## Computed values of mean nearest-neighbour distance and bulk modulus for crystals of space group Pm-3m

The mean nearest-neighbour distance and bulk modulus of 9 crystals of space group Pm-3m were calculated with PBE+D3(BJ) by means of CP2K. The values are reported in the table below.

\begin{tabular}{lrr}
\hline
crystal & mean nearest-neighbour distance (Å) & bulk modulus (GPa) \\
\hline
Mg3ZnO4 & 2.1287 & 160.54 \\
Sn4As3P & 2.8558 & 72.15 \\
K3LiI4 & 3.4082 & 14.39 \\
Se & 2.7972 & 80.31 \\
Sr3BiP & 3.1012 & 32.88 \\
Sn4AsP3 & 2.8051 & 77.09 \\
Sr3BiAs & 3.1577 & 30.30 \\
KLi3I4 & 3.1463 & 19.18 \\
Sr3BiN & 2.8284 & 45.24 \\
\hline
\end{tabular}

The values of the bulk modulus extend from 14.39 GPa, obtained for K3LiI4, up to 160.54 GPa, obtained for Mg3ZnO4. As a rule, though not without exceptions, the crystals with the larger mean nearest-neighbour distances are those with the lower bulk moduli. The tendency does not hold for Sn4As3P and Sr3BiN. Here Sn4As3P has the larger mean nearest-neighbour distance (2.8558 Å, against 2.8284 Å for Sr3BiN), but its bulk modulus, 72.15 GPa, is higher than the 45.24 GPa found for Sr3BiN. In the series Sr3BiN 45.24 GPa, Sr3BiP 32.88 GPa, Sr3BiAs 30.30 GPa, in which a single element is replaced by the next one down its group, the bulk modulus falls at each step.